## Shear modulus and bulk modulus for a set of crystals that contain silicon

The table lists shear modulus and bulk modulus for 10 crystals that contain silicon, calculated with SevenNet-0 in SevenNet 0.13.0. Unlike the other columns, the mean atomic mass is fixed by the formula alone.

| crystal | structure | shear modulus (GPa) | mean atomic mass (u) | bulk modulus (GPa) |
|---|---|---|---|---|
| WMoSiC | P31m | 67.27 | 80 | 245 |
| VW2Si6 | Fmmm | 72.48 | 65 | 219 |
| Mo2Si3Ge | Amm2 | 52.67 | 58 | 194 |
| Al2Ga2SiO8 | Cm | 84.38 | 27 | 167 |
| NiPt3Si3Ge | Pm | 31.84 | 100 | 158 |
| HfV3Si4Ge4 | C222 | 45.19 | 61 | 149 |
| NiIrRuSi6 | I4mm | 12.18 | 58 | 139 |
| NiRuSi4 | P4/mmm | 13.51 | 45 | 139 |
| Mg2Cd2SiSnO8 | Imm2 | 37.95 | 39 | 130 |
| AlCu4Si | P-6m2 | 11.20 | 52 | 130 |

Al2Ga2SiO8 has the highest shear modulus in the table (84.38 GPa), and AlCu4Si has the lowest shear modulus (11.20 GPa). A higher bulk modulus generally goes with a higher shear modulus here, though not in every case. Not every pair fits. Although the bulk modulus of WMoSiC is higher than that of Al2Ga2SiO8 (245 GPa, 167 GPa), its shear modulus, 67.27 GPa, is lower than the 84.38 GPa of Al2Ga2SiO8.

Such calculations cannot tell whether all of these crystals can be prepared. Some of them are known only on paper.